This table holds calculated density of states near the Fermi level and surface energy for 13 films that contain titanium. I ran the calculations in the unnamed plane-wave code at the r2SCAN level.

| crystal | crystal structure | film | DOS within 0.2 eV of the Fermi level (states/eV per atom) | surface energy (J/m²) |
|---|---|---|---|---|
| TiW(010) | Cmmm | 6.8 Å | 1.57 | 2.684 |
| ZrTiSi2(010) | Pmn2_1 | 13.5 Å | 0.48 | 2.539 |
| Ti2Pd(101) | I4/mmm | 14.7 Å | 0.86 | 2.206 |
| TiNbSi4(010) | Amm2 | 7.0 Å | 0.45 | 1.925 |
| ZrTi2O(100) | Cmmm | 4.7 Å | 1.04 | 1.908 |
| TiAl(110) | P4/mmm | 8.0 Å | 1.02 | 1.808 |
| TiNbC2(110) | P4/mmm | 4.4 Å | 0.34 | 1.803 |
| TiSiGe(110) | Fdd2 | 4.2 Å | 0.64 | 1.321 |
| Ti2In5(100) | P4/mbm | 5.0 Å | 1.32 | 1.236 |
| TiSi(010) | Cmmm | 8.2 Å | 0.76 | 1.209 |
| TiIrO4(010) | Cmmm | 12.9 Å | 0.46 | 1.048 |
| TiWO4(010) | Cmmm | 13.7 Å | 0.66 | 0.950 |
| TiNbO4(010) | Cmmm | 10.0 Å | 0.59 | 0.704 |

I see no clear relation between the surface energy and the density of states near the Fermi level in this table.